# Calculated volume per atom and band gap of crystals that contain scandium

The table that follows gathers 16 crystals that contain scandium together with their volume per atom and band gap. The values are not measured but calculated, with PBE as implemented in VASP 6.6.1.

```
crystal             volume per atom (Å³)  band gap (eV)
La3ScAg4 (Im-3m)                  26.190           0.00
ScSbSe3 (Immm)                    25.573           0.00
YSc2AlN4 (Cmme)                   11.793           0.40
ScTaGe2O8 (I-4)                   10.312           3.39
Sc4Zr3O12 (R-3)                   12.298           3.87
Sc2GaInN4 (P-42m)                 14.244           1.52
Sc4Se3O3 (P2/m)                   19.245           0.33
K3ScCl4F2 (I4/mmm)                37.252           4.26
ScAuO2 (R-3m)                     14.181           1.84
Li2ScTaSe4 (P2/m)                 19.494           0.00
ScAuO3 (C2/c)                     13.354           1.05
ScInO3 (Cm)                       13.024           2.24
YScGa2N4 (R3m)                    11.463           0.75
Sc3TiN4 (Pm-3m)                   10.963           0.00
ScBiO3 (P4mm)                     14.944           1.36
ScNbIr6B (F-43m)                  14.430           0.00
```

For these crystals, band gap and volume per atom seem to vary independently of one another. Of the crystals in the table, K3ScCl4F2 has the largest volume per atom, 37.252 Å³, and ScTaGe2O8 the smallest, 10.312 Å³.